Calculated values of the substitution energy, distance to the site's neighbours and change in volume per atom are reported for 17 point defects in crystals that contain phosphorus. All calculations were performed with CP2K at the PBE level.

| crystal | crystal structure | defect | substitution energy (eV) | mean distance to neighbours (Å) | change in volume (%) |
|---|---|---|---|---|---|
| AlGa2InP4 | P-4m2 | O-doped, cell of 32 atoms | -1.0 | 2.280 | -1.619 |
| ScAl2P3 | P-6m2 | Se-doped, cell of 24 atoms | -0.6 | 2.662 | 1.198 |
| CoP3 | Im-3 | Ir-doped, cell of 32 atoms | -0.4 | 2.330 | 1.952 |
| LuPO4 | I4_1/amd | Y-doped, cell of 36 atoms | -0.2 | 2.342 | 0.623 |
| Sr4Sn2BiSbP4 | I4mm | Ca-doped, cell of 24 atoms | 0.1 | 3.122 | -1.217 |
| Sr2PH | P3m1 | Ca-doped, cell of 36 atoms | 0.2 | 2.983 | -0.692 |
| In5As2P3 | R3m | Sb-doped, cell of 30 atoms | 0.5 | 2.809 | 1.460 |
| CuP2 | P2_1/c | Ag-doped, cell of 24 atoms | 0.5 | 2.542 | 2.327 |
| Al5GaAs3P3 | Cm | Sb-doped, cell of 24 atoms | 0.9 | 2.602 | 2.021 |
| Al2PN | P3m1 | Zn-doped, cell of 36 atoms | 0.9 | 2.271 | 0.054 |
| Al2InP3 | Cmc2_1 | Cd-doped, cell of 36 atoms | 1.2 | 2.591 | -0.031 |
| Al2InAsP2 | Imm2 | Sn-doped, cell of 30 atoms | 1.2 | 2.680 | 0.607 |
| Lu4P2S3 | P-6m2 | Si-doped, cell of 27 atoms | 1.7 | 3.109 | 1.228 |
| Zr2Ge2PCl | P4mm | N-doped, cell of 24 atoms | 1.7 | 2.590 | -1.991 |
| In3AsPN | P3m1 | C-doped, cell of 24 atoms | 1.7 | 2.310 | -0.297 |
| Y2PCl3 | P4/mmm | Si-doped, cell of 24 atoms | 1.8 | 2.921 | 1.287 |
| Al2GaP3 | Cm | Sn-doped, cell of 24 atoms | 2.1 | 2.582 | 2.523 |

The distances to the site's neighbours range from 2.271 Å for Zn-doped Al2PN to 3.122 Å for Ca-doped Sr4Sn2BiSbP4. For the crystals considered here, substitution energy and distance to the site's neighbours vary largely independently of each other. The defects are treated as neutral, and their energies refer to atoms exchanged with the pure elements.